## Computed work function, mean nearest-neighbour distance and density of states near the Fermi level for films with (11-20) faces that contain yttrium

The work function, mean nearest-neighbour distance and density of states near the Fermi level reported here for 9 films with (11-20) faces that contain yttrium are calculated values. They were obtained with GPAW, using PBEsol.

| crystal | crystal structure | film | work function (eV) | mean nearest-neighbour distance (Å) | DOS within 0.2 eV of the Fermi level (states/eV per atom) |
|---|---|---|---|---|---|
| Y5Hf2B14(11-20) | – | 12 Å, Hf at the surface | 4.164 | 2.056 | 0.454 |
| Y(11-20) | hcp | 9.0 Å | 3.044 | 3.414 | 1.964 |
| Lu2Y5B14(11-20) | – | 12 Å, Lu at the surface | 3.361 | 2.060 | 0.359 |
| Ba3Y2Si10(11-20) | – | 10 Å, Y at the surface | 4.343 | 2.695 | 0.439 |
| YB2(11-20) | P6/mmm | 8.2 Å | 3.077 | 2.034 | 0.364 |
| Y5Sc2B14(11-20) | – | 12 Å, Sc at the surface | 3.609 | 2.046 | 0.358 |
| LaY2(11-20) | P-6m2 | 5.4 Å | 2.919 | 3.406 | 2.030 |
| Y2Sc3B5C5(11-20) | – | 7 Å, Y at the surface | 2.603 | 1.887 | 0.367 |
| Li3Y2(11-20) | – | 8 Å, Y at the surface | 3.127 | 3.039 | 1.456 |

The densities of states near the Fermi level and mean nearest-neighbour distances in the table are broadly correlated: crystals with a higher density of states near the Fermi level mostly show a larger mean nearest-neighbour distance. One deviation from the trend is found when Y2Sc3B5C5(11-20) is compared with Lu2Y5B14(11-20): with a higher density of states near the Fermi level (0.367 states/eV per atom against 0.359 states/eV per atom), Y2Sc3B5C5(11-20) nevertheless has a mean nearest-neighbour distance that is smaller (1.887 Å against 2.060 Å). The mean nearest-neighbour distance ranges from 1.887 Å for Y2Sc3B5C5(11-20) to 3.414 Å for Y(11-20).